## Calculated densities of states near the Fermi level of crystals that contain tin

Listed here are 14 crystals that contain tin together with their densities of states near the Fermi level, which were computed with PBEsol using VASP 6.6.1. The mean atomic mass listed in the table is not a result of the calculations but follows directly from the chemical formula.

| crystal | mean atomic mass (u) | DOS within 0.2 eV of the Fermi level (states/eV per atom) |
|---|---|---|
| Ti6InSn (Pm-3) | 65.1 | 1.51 |
| Si6SnC3 (Cm) | 32.3 | 0.21 |
| Ge3Sn5C2 (I-4m2) | 83.5 | 0.12 |
| Au2SnTe3 (Imm2) | 149.2 | 0.25 |
| V4GeSn3 (P2/m) | 79.1 | 1.10 |
| CoCuSn (P6_3/mmc) | 80.4 | 0.69 |
| KLaSnBiO6 (F-43m) | 60.2 | 0.11 |
| NiAg2Sn (Pmm2) | 98.3 | 0.48 |
| Cd2SnTe3 (I4/mmm) | 121.1 | 0.28 |
| TiSn (P6_3mc) | 83.3 | 1.03 |
| PtSnBi2O6 (R-3) | 82.8 | 0.28 |
| Zn4SnO5 (Imm2) | 46.0 | 0.03 |
| ZrSnSe4 (Cmmm) | 87.6 | 0.19 |
| SiSnPb (C2/m) | 118.0 | 0.40 |

- Within this set, knowing the mean atomic mass of a crystal says little about its density of states near the Fermi level.
- TiSn and PtSnBi2O6 nearly match in mean atomic mass, at 83.3 u and 82.8 u, but not in density of states near the Fermi level, where they give 1.03 states/eV per atom and 0.28 states/eV per atom.
- The density of states near the Fermi level is highest for Ti6InSn, at 1.51 states/eV per atom, and lowest for Zn4SnO5, at 0.03 states/eV per atom.
- Taken separately, the 3 crystals that contain oxygen average 0.14 states/eV per atom in density of states near the Fermi level, and the rest average 0.57 states/eV per atom.